For 20 crystals of space group P6_3mc, the following table gives the mean nearest-neighbour distance and density. These values come from calculations with PET-OMat-S+D3(BJ), carried out in UPET. The mean atomic mass given in the table is not a result of the calculations but follows directly from the chemical formula.

```
crystal     mean nearest-neighbour distance (Å)  mean atomic mass (u)  density (g/cm³)
Al2SeS                                   2.3843                    41            2.984
SiC                                      1.8811                    20            3.241
GaS                                      2.3445                    51            3.942
NaFeN                                    2.0503                    31            4.099
MgZnSe2                                  2.4793                    62            4.234
ZnIn2S4                                  2.4437                    60            4.415
InS                                      2.5351                    73            4.647
Zn2SeS                                   2.3618                    60            4.770
GeSeS                                    2.4798                    61            4.806
In2SbI                                   2.9226                   120            4.959
Ga2TeSe                                  2.5155                    87            5.272
GaInSe2                                  2.5764                    86            5.274
Ga4SbAs3                                 2.4870                    78            5.332
ZnTe                                     2.6347                    96            5.679
GeC                                      1.9780                    42            5.888
BiTeCl                                   2.9836                   124            6.295
Hg3AsSe3SI                               2.5467                   119            7.152
HfSiC2                                   1.9485                    58            7.335
TaGaC2                                   2.0265                    69            8.457
TaInC2                                   2.0558                    80            8.693
```

The table suggests that the mean nearest-neighbour distance follows the mean atomic mass in the same direction, so that a higher mean atomic mass generally goes along with a larger mean nearest-neighbour distance. A counterexample is provided by TaGaC2, whose mean atomic mass of 69 u is higher than the 41 u of Al2SeS, while its mean nearest-neighbour distance (2.0265 Å) is nevertheless smaller than the 2.3843 Å of Al2SeS.

Another case runs against the tendency too. The mean atomic mass of TaInC2 is higher than that of GeSeS, 80 u as against 61 u, but TaInC2 shows a smaller mean nearest-neighbour distance, 2.0558 Å as opposed to 2.4798 Å. The two ends of the table in mean nearest-neighbour distance are BiTeCl, with 2.9836 Å, and SiC, with 1.8811 Å, the former having the largest mean nearest-neighbour distance and the latter the smallest mean nearest-neighbour distance.